The table below lists the maximum atomic spin moment and gap between filled and empty levels of 11 point defects in crystals that contain oxygen, all calculated with HSE06 in the unnamed plane-wave code.

```
crystal     crystal structure                      defect  max. spin moment of an atom (μB)  gap between filled and empty levels (eV)
ZrSiO4               I4_1/amd  Cr-doped, cell of 48 atoms                             1.600                                      3.70
LiNbO3                    R-3  Ru-doped, cell of 40 atoms                             1.722                                      3.13
GeO2                   P3_121  Mn-doped, cell of 27 atoms                             2.506                                      2.98
SiO2                   P3_221  Na-doped, cell of 27 atoms                             0.412                                      2.64
YTaO4                    C2/c                    12.5% Mo                             0.551                                      2.25
KZn2BBr2O3                R32  As-doped, cell of 36 atoms                             0.252                                      1.82
SrO2                     Cmcm  Na-doped, cell of 48 atoms                             0.340                                      1.42
LiTaO3                    R3c                      25% Ga                             0.642                                      1.28
Sr4SnO6                  R-3c  Bi-doped, cell of 44 atoms                             0.154                                      1.13
Ba5Ta4O15               P-3m1  Cs-doped, cell of 24 atoms                             0.201                                      0.00
In2Si2O7                Fd-3m  Ga-doped, cell of 44 atoms                             0.191                                      0.00
```

Crystals with a larger maximum atomic spin moment tend to have a larger gap between filled and empty levels as well, although the trend is not without exceptions. An exception is found in Mn-doped GeO2 and Cr-doped ZrSiO4, where the crystal with the larger maximum atomic spin moment, Mn-doped GeO2 (2.506 μB against 1.600 μB), has the smaller gap between filled and empty levels, 2.98 eV against 3.70 eV. Of the crystals listed, Mn-doped GeO2 has the largest maximum atomic spin moment, 2.506 μB, and Bi-doped Sr4SnO6 the smallest, 0.154 μB.